## Density, shear modulus, mean nearest-neighbour distance and bulk modulus of crystals of four elements

The density, shear modulus, mean nearest-neighbour distance and bulk modulus of 9 crystals of four elements were calculated with PET-OMAD-S in UPET, and the results are collected in the following table.

| crystal | structure | density (g/cm³) | shear modulus (GPa) | mean nearest-neighbour distance (Å) | bulk modulus (GPa) |
|---|---|---|---|---|---|
| Mg6As2PBr3 | R32 | 3.1 | 14.90 | 2.655 | 44 |
| ZnHg3Te2S2 | Cm | 7.3 | 15.01 | 2.525 | 50 |
| NaLaAl2As2 | Pm | 4.2 | 18.72 | 2.677 | 44 |
| Ca2Hf2SiCl5 | Immm | 4.8 | 18.83 | 2.618 | 43 |
| Na2Nb3TeS6 | P-62m | 4.4 | 19.70 | 2.523 | 68 |
| ScAlGa2N4 | Pm | 4.7 | 77.57 | 1.929 | 172 |
| YSc3InN5 | Cm | 5.6 | 119.41 | 2.240 | 185 |
| Sc4GaInN6 | C2/m | 5.6 | 121.11 | 2.183 | 203 |
| YSc3InN5 | I4mm | 5.6 | 129.64 | 2.229 | 183 |

A larger mean nearest-neighbour distance is, for most entries, accompanied by a lower bulk modulus. One exception concerns YSc3InN5 (Cm) and ScAlGa2N4. The mean nearest-neighbour distance is larger for YSc3InN5 (Cm) (2.240 Å) than for ScAlGa2N4 (1.929 Å), whereas the bulk modulus is higher for YSc3InN5 (Cm) (185 GPa) than for ScAlGa2N4 (172 GPa).